## Density, band gap and mean nearest-neighbour distance, crystals that contain indium

Density, band gap and mean nearest-neighbour distance of 8 crystals that contain indium, from r2SCAN calculations in the unnamed code.

| crystal | density (g/cm³) | band gap (eV) | mean nearest-neighbour distance (Å) |
|---|---|---|---|
| GaIn3N4 (P6_3mc) | 6.8 | 0.4 | 2.03 |
| Al3InP4 (Pmm2) | 3.1 | 1.8 | 2.39 |
| Ti2In (I4/mmm) | 6.3 | 0.0 | 2.88 |
| AlIn2B3N6 (P31m) | 5.3 | 2.4 | 1.68 |
| AlGaInN3 (I4mm) | 6.5 | 0.5 | 2.00 |
| InB2N3 (Cmc2_1) | 5.9 | 1.3 | 1.67 |
| TaInRu2 (Heusler) | 13.0 | 0.0 | 2.74 |
| LaInPd (P-62m) | 8.2 | 0.0 | 2.96 |

On the whole, the larger the band gap, the lower the density. An exception is GaIn3N4: its band gap is larger than that of Ti2In (0.4 eV against 0.0 eV), yet its density is higher (6.8 g/cm³ against 6.3 g/cm³). Crystals that contain aluminium (3 of them) average 1.6 eV in band gap, against 0.3 eV for the others.